Calculated mean nearest-neighbour distance, shear modulus and elastic constant C44 of crystals that contain aluminium

This table gives the mean nearest-neighbour distance, shear modulus and elastic constant C44 of 10 crystals that contain aluminium as calculated with r2SCAN in VASP. The mean atomic mass in the table is not a calculated result but follows directly from the formula.

```
crystal            mean nearest-neighbour distance (Å)  shear modulus (GPa)  mean atomic mass (u)  C44 (GPa)
MnAl2 (fluorite)                                 2.579                 26.5                 36.30       28.3
AlSb (Pa-3)                                      2.639                 37.1                 74.37       38.4
Al3SbAs2 (P3m1)                                  2.492                 39.7                 58.76       34.9
Y2AlInN4 (P-4m2)                                 2.122                 45.5                 46.96       51.2
Al3GaAs3P (R3m)                                  2.422                 47.1                 50.80       41.7
AlBAs2 (P-4m2)                                   2.223                 68.3                 46.91       80.8
Al4SeC2S (I-4)                                   2.079                 71.9                 30.37      100.6
AlIr (CsCl type)                                 2.593                111.4                109.60      143.1
Al4CN2O (I-42m)                                  1.906                111.7                 20.49      164.0
TaAlFe2 (Heusler)                                2.540                161.2                 79.91      162.6
```

The highest elastic constant C44 in this set belongs to Al4CN2O (164.0 GPa) and the lowest to MnAl2 (28.3 GPa). The shear modulus and the elastic constant C44 move mostly in the same direction: a higher shear modulus usually goes with a higher elastic constant C44. The shear modulus of Al3SbAs2 is higher than that of AlSb, 39.7 GPa compared with 37.1 GPa, and still its elastic constant C44 is lower: 34.9 GPa for Al3SbAs2, 38.4 GPa for AlSb.